## Crystals that contain antimony: elastic constant C12, elastic constant C11 and density

The following elastic constant C12, elastic constant C11 and density values were obtained from VASP calculations with PBEsol. The set comprised 8 crystals that contain antimony.

| crystal | C12 (GPa) | C11 (GPa) | density (g/cm³) |
|---|---|---|---|
| Ca2Sb (I4/mmm) | 18 | 66.6 | 3.650 |
| Ba2SbI (P3m1) | 13 | 29.9 | 4.290 |
| In5SbP4 (I-4m2) | 30 | 104.1 | 5.026 |
| Al2GaIn3Sb6 (P-4m2) | 22 | 85.8 | 5.230 |
| Li3SbTe4 (Pm-3m) | 7 | 109.3 | 5.324 |
| Ga2In3Sb2As3 (R3m) | 36 | 89.8 | 5.557 |
| SrCd2SbP (P3m1) | 36 | 92.7 | 5.861 |
| VOsSb (half-Heusler) | 156 | 273.0 | 11.066 |

- A higher density mostly went together with a higher elastic constant C11.
- Against the tendency, Ga2In3Sb2As3 shows a higher density than In5SbP4 (5.557 g/cm³ vs. 5.026 g/cm³), while its elastic constant C11 is lower (89.8 GPa vs. 104.1 GPa).
- The density ranged from 3.650 g/cm³ for Ca2Sb to 11.066 g/cm³ for VOsSb.